**Crystals of four elements: density and mean nearest-neighbour distance**

For 9 crystals of four elements, the table gives the density and mean nearest-neighbour distance obtained from PBE calculations in the unnamed code. Unlike the other columns, the mean atomic mass comes from the formula rather than from the calculations.

\begin{tabular}{lrrrr}
\hline
crystal & structure & mean atomic mass (u) & density (g/cm³) & mean nearest-neighbour distance (Å) \\
\hline
VCo4Ni3Si4 & Pm & 47.9 & 7.16 & 2.33 \\
Ga2P3H3O9 & P6\_3/m & 22.3 & 3.00 & 1.54 \\
Cu4Sn4AsP3 & P-43m & 74.7 & 5.81 & 2.71 \\
ZrNb2Ru2N5 & Imm2 & 54.9 & 8.58 & 2.16 \\
Ba2ZrTiO6 & P4/mmm & 51.0 & 6.03 & 2.20 \\
Cr4AlCuS8 & F-43m & 39.6 & 3.73 & 2.32 \\
MgZn3Se2S2 & P3m1 & 55.3 & 4.07 & 2.43 \\
Hf2TiCN2 & I4/mmm & 74.1 & 10.81 & 2.21 \\
Cd2Hg2Te3Se & R3m & 136.0 & 6.46 & 2.80 \\
\hline
\end{tabular}

- Taken over the whole table, a larger mean nearest-neighbour distance is mostly found together with a higher mean atomic mass.
- An exception is ZrNb2Ru2N5 against Cr4AlCuS8: ZrNb2Ru2N5 has the higher mean atomic mass of the two (54.9 u against 39.6 u), yet its mean nearest-neighbour distance of 2.16 Å is smaller than that of Cr4AlCuS8 (2.32 Å).
- Among these crystals, Cd2Hg2Te3Se has the largest mean nearest-neighbour distance, at 2.80 Å, while Ga2P3H3O9 has the smallest, at 1.54 Å.